The table lists longitudinal speed of sound, Debye temperature and Poisson's ratio for 15 crystals that contain mercury. All values were calculated with PBEsol in the unnamed code.

| crystal | structure | longitudinal speed of sound (km/s) | elastic Debye temperature (K) | Poisson's ratio |
|---|---|---|---|---|
| LiCuHgPbTe4 | I-4 | 2.7 | 137.9 | 0.3560 |
| Hg2TeS | P-4m2 | 2.9 | 134.4 | 0.3877 |
| Ga2HgTe4 | I-42m | 2.9 | 167.5 | 0.2883 |
| MgCdHg3Te5 | Imm2 | 2.9 | 145.1 | 0.3520 |
| Hg2SeS | Cm | 3.1 | 151.9 | 0.3782 |
| ZnHg3Se4 | Cm | 3.1 | 163.0 | 0.3601 |
| Ag2HgSnTe3S | Cc | 3.2 | 155.1 | 0.3681 |
| Zn2CdHg2Te5 | Imm2 | 3.2 | 168.0 | 0.3312 |
| HgCdSe2 | P3m1 | 3.2 | 157.7 | 0.3743 |
| MgCdHg3Se5 | Imm2 | 3.2 | 161.7 | 0.3698 |
| Cd3HgTe2SeS | Cm | 3.3 | 161.8 | 0.3644 |
| CdHg4S5 | I-4m2 | 3.4 | 172.5 | 0.3782 |
| ZnCdHgSe3 | P3m1 | 3.5 | 183.3 | 0.3571 |
| Na4Zn3HgAs4 | I-42m | 3.5 | 229.6 | 0.2984 |
| Ag2HgGeSe2S2 | Fmm2 | 3.6 | 186.9 | 0.3789 |

For Hg2TeS the Poisson's ratio is 0.3877, the highest value here. For Ga2HgTe4 it is 0.2883, the lowest value. For these crystals, the Debye temperature and the Poisson's ratio appear unrelated. Averaged over the 6 crystals that contain sulfur, the Poisson's ratio is 0.3759. Over the remaining crystals it is 0.3430.